### Films that contain oxygen: band gap, surface energy, electron affinity and ionisation energy

For 13 films that contain oxygen, the band gap, surface energy, electron affinity and ionisation energy were calculated with PBEsol using GPAW. The results are collected in the following table.

```
crystal         crystal structure    film  band gap (eV)  surface energy (J/m²)  electron affinity (eV)  ionisation energy (eV)
MgZnO2(11-20)                 R3m   9.7 Å          1.878                  1.230                   3.692                   5.570
KTlO(010)                    C2/m   5.4 Å          0.766                  0.389                   2.485                   3.251
AlInO3(11-20)                 R3m   8.1 Å          1.607                  1.417                   4.962                   6.569
Ba2CaB2O6(100)               C2/m   4.2 Å          2.259                  0.939                   1.387                   3.646
SiGeSn2O8(010)               Cmm2   9.6 Å          0.766                  1.145                   6.402                   7.168
MgO(10-10)               wurtzite  14.3 Å          2.899                  1.393                   2.566                   5.465
HfTeO(11-20)                 P3m1   7.1 Å          1.480                  0.482                   4.223                   5.704
HfGeN2O(010)                   Cc  12.3 Å          1.908                  1.461                   2.970                   4.879
SnSO(001)                   P2_13  11.5 Å          1.002                  0.731                   5.231                   6.233
SiGeO4(010)                    Pc   7.1 Å          3.051                  1.572                   4.902                   7.954
TiGeO4(100)                  Cmmm   9.6 Å          1.103                  0.804                   6.393                   7.496
Ti2N2O(110)                Cmc2_1  20.5 Å          2.087                  1.209                   2.573                   4.660
Y2O3(0001)                   R-3c   5.0 Å          2.152                  1.432                   1.236                   3.389
```

AlInO3(11-20) and MgO(10-10) have nearly the same surface energy (1.417 J/m² and 1.393 J/m²) but clearly different values of the band gap (1.607 eV and 2.899 eV). In most cases, a crystal with a higher surface energy also has a larger band gap. The tendency does not hold for AlInO3(11-20) and Ba2CaB2O6(100). Although the surface energy of AlInO3(11-20) is higher (1.417 J/m², compared with 0.939 J/m²), its band gap of 1.607 eV is smaller than the 2.259 eV of Ba2CaB2O6(100).